### Mean nearest-neighbour distance, energy above the bulk, layer spacing and density of states near the Fermi level in a set of sheets that contain tin

The table below lists the mean nearest-neighbour distance, energy above the bulk, layer spacing and density of states near the Fermi level of 12 sheets that contain tin, as calculated with rev-vdW-DF2 in VASP 6.6.1.

```
crystal         form  mean nearest-neighbour distance (Å)  energy above the bulk (J/m²)  layer spacing (Å)  DOS within 0.2 eV of the Fermi level (states/eV per atom)
CrWSn2S8    2 layers                               2.2989                         0.807             8.0818                                                       0.42
HfSnTe2Se2  2 layers                               2.7459                         0.305             6.5415                                                       0.22
ZrSnSe4     2 layers                               2.7020                         0.316             6.2054                                                       0.24
SnTeS       3 layers                               2.7552                         0.355             6.1755                                                       0.40
TiSn2Se6    2 layers                               2.6371                         0.319             6.1076                                                       0.27
ZrSnSe2S2   2 layers                               2.5990                         0.306             6.0492                                                       0.18
TaSnSe4     2 layers                               2.6096                         0.325             6.0336                                                       0.40
HfSnSe2S2   2 layers                               2.6144                         0.312             6.0306                                                       0.22
TiSnSe2S2   2 layers                               2.5113                         0.294             6.0018                                                       0.22
VSnSe2S2    2 layers                               2.4498                         0.365             5.8113                                                       0.45
MoSn2S6     2 layers                               2.4670                         0.214             5.7060                                                       0.26
SnPbNF      2 layers                               2.2733                         0.712             5.1454                                                       0.31
```

VSnSe2S2 shows the highest density of states near the Fermi level in the table (0.45 states/eV per atom), while the lowest belongs to ZrSnSe2S2 (0.18 states/eV per atom). A tendency can be seen in the table: a higher density of states near the Fermi level mostly comes with a higher energy above the bulk. Compare MoSn2S6 with ZrSnSe2S2. The density of states near the Fermi level is higher for MoSn2S6 (0.26 states/eV per atom, against 0.18 states/eV per atom), while the energy above the bulk of MoSn2S6 is lower (0.214 J/m², against 0.306 J/m²).